**Calculated lattice parameter a and band gap for crystals of space group P-43m that contain selenium**

For 9 crystals of space group P-43m that contain selenium, lattice parameter a and band gap were calculated with WC in SIESTA and are given in the table.

| crystal | a (Å) | band gap (eV) |
|---|---|---|
| VCu3Se4 | 5.51 | 0.828 |
| TaCu3Se4 | 5.63 | 1.592 |
| Zn3CdSe4 | 5.80 | 1.065 |
| ZnCd3Se4 | 6.00 | 0.719 |
| Cd4Se3S | 6.00 | 0.707 |
| Mg3CdSe4 | 6.02 | 1.991 |
| Cd3HgSe4 | 6.12 | 0.176 |
| Hg4Se3S | 6.13 | 0.000 |
| CdHg3Se4 | 6.15 | 0.000 |

At the top of the range in lattice parameter a stood CdHg3Se4 with 6.15 Å, and at the bottom VCu3Se4 with 5.51 Å. In most pairs of crystals, the one with the larger band gap had the smaller lattice parameter a. Against this tendency, Mg3CdSe4 had a larger band gap than VCu3Se4 (1.991 eV and 0.828 eV) but a larger lattice parameter a (6.02 Å and 5.51 Å). The 3 crystals that contain mercury had a mean lattice parameter a of 6.13 Å, the others one of 5.83 Å. As is usual for WC, the band gaps here are expected to be smaller than measured.